**Computed mean nearest-neighbour distance and surface energy of selected films that contain lithium**

This table covers 10 films that contain lithium. For each of them it gives the mean nearest-neighbour distance and surface energy. The values come from MACE-MPA-0 calculations run in MACE.

\begin{tabular}{lrrrr}
\hline
crystal & crystal structure & film & mean nearest-neighbour distance (Å) & surface energy (J/m²) \\
\hline
LiScO2(001) & P4\_12\_12 & 4.9 Å & 1.91 & 1.185 \\
Li2TaNbO6(11-20) & R-3 & 7.7 Å & 1.94 & 1.038 \\
Li2AlAg(110) & F-43m & 8.8 Å & 2.66 & 0.784 \\
Li2NbBiO6(11-20) & R-3 & 7.9 Å & 1.97 & 0.718 \\
Li2AuP(0001) & P6\_3/mmc & 3.9 Å & 2.50 & 0.479 \\
LiFeAs(100) & P4/nmm & 7.6 Å & 2.44 & 1.032 \\
Li3AlGa2O6(100) & C2/m & 4.2 Å & 1.92 & 1.934 \\
LiC6(10-10) & P6/mmm & 14.9 Å & 1.52 & 3.647 \\
LiInO(110) & P4/mmm & 6.4 Å & 2.11 & 0.595 \\
LiInSe2(110) & I-42d & 6.3 Å & 2.53 & 0.406 \\
\hline
\end{tabular}

Where the mean nearest-neighbour distance is larger, the surface energy is mostly lower. Compare Li2AlAg(110) with Li2AuP(0001). Li2AlAg(110) has the larger mean nearest-neighbour distance of the two, 2.66 Å against 2.50 Å. Its surface energy is still higher, 0.784 J/m² against 0.479 J/m². This pair is an exception. Sorted by mean nearest-neighbour distance, the table starts with LiC6(10-10) at 1.52 Å. It ends with Li2AlAg(110) at 2.66 Å.